For 18 crystals of space group R3m that contain arsenic we calculated the minimum optical phonon frequency, volume per atom and maximum zone-centre phonon frequency without LO shift with PET-OMat-S in UPET, and the results are gathered in the table below.

| crystal | min. optical phonon at Γ (cm⁻¹) | volume per atom (Å³) | max. phonon at Γ, no LO shift (cm⁻¹) |
|---|---|---|---|
| Al2SbAs | 57.79 | 26.81 | 348.88 |
| CdSiAs2 | 50.32 | 25.76 | 381.42 |
| Ga2SbAs | 49.19 | 26.91 | 239.10 |
| Al4SbAs2P | 47.24 | 24.37 | 409.59 |
| Al3Ga2As5 | 44.42 | 23.65 | 370.56 |
| Mg2AsBr | 41.50 | 29.93 | 332.48 |
| In4As3P | 36.14 | 28.84 | 292.81 |
| Al3In2As5 | 34.91 | 25.84 | 360.48 |
| Al6GaSb2As5 | 34.50 | 25.42 | 363.74 |
| Al2GaIn2As5 | 34.23 | 25.94 | 354.07 |
| AlGa2In2As5 | 33.34 | 26.06 | 347.69 |
| In2SbAs | 33.11 | 33.08 | 190.95 |
| Ga2In2AsN3 | 31.38 | 16.65 | 613.21 |
| Al2In5As3P4 | 28.19 | 26.02 | 366.81 |
| In7As3P4 | 27.25 | 27.79 | 305.72 |
| NiAgAsCl | 25.34 | 18.52 | 247.23 |
| Ga4SbAs2P3 | 11.61 | 23.96 | 332.47 |
| ScB4As5 | −89.22 | 15.89 | 679.83 |

Looking at the volume per atom, the values span from 15.89 Å³ for ScB4As5 to 33.08 Å³ for In2SbAs. There is a general tendency for the maximum zone-centre phonon frequency without LO shift to be lower in crystals whose volume per atom is larger, with some exceptions. The tendency does not hold for Al2In5As3P4 and NiAgAsCl. Although the volume per atom of Al2In5As3P4 is larger (26.02 Å³ against 18.52 Å³), its maximum zone-centre phonon frequency without LO shift is higher than that of NiAgAsCl (366.81 cm⁻¹ against 247.23 cm⁻¹). A clean trend appears in the series Al2SbAs 26.81 Å³, Ga2SbAs 26.91 Å³, In2SbAs 33.08 Å³: as one element is exchanged for the next one down its group, the volume per atom goes up at each step.

Any row of the table that contains a negative frequency marks an imaginary mode, and a structure with such a mode is not stable in the arrangement shown.